### Calculated maximum zone-centre phonon frequency without LO shift, minimum optical phonon frequency and volume per atom of crystals with the cubic perovskite structure

Listed below are 6 crystals with the cubic perovskite structure with their maximum zone-centre phonon frequency without LO shift, minimum optical phonon frequency and volume per atom, as computed with rSCAN in VASP.

```
crystal,"max. phonon at Γ, no LO shift (cm⁻¹)",min. optical phonon at Γ (cm⁻¹),volume per atom (Å³)
SrSnO3,714.2,82.5,13.392
TlPbI3,90.7,-36.4,49.083
GeSnO3,779.8,-248.9,12.901
CaSnO3,768.5,-134.7,12.964
BaSnO3,616.8,136.3,14.185
SrHfO3,600.7,40.6,13.776
```

The volume per atom is largest for TlPbI3, at 49.083 Å³, and smallest for GeSnO3, at 12.901 Å³. A higher maximum zone-centre phonon frequency without LO shift tends to accompany a smaller volume per atom, though not in every case. BaSnO3 departs from this tendency: its maximum zone-centre phonon frequency without LO shift is higher than that of SrHfO3 (616.8 cm⁻¹ against 600.7 cm⁻¹), yet its volume per atom is larger (14.185 Å³ against 13.776 Å³). By convention, the table reports imaginary phonon frequencies with a negative sign. Any such frequency means that the structure is unstable in the form considered.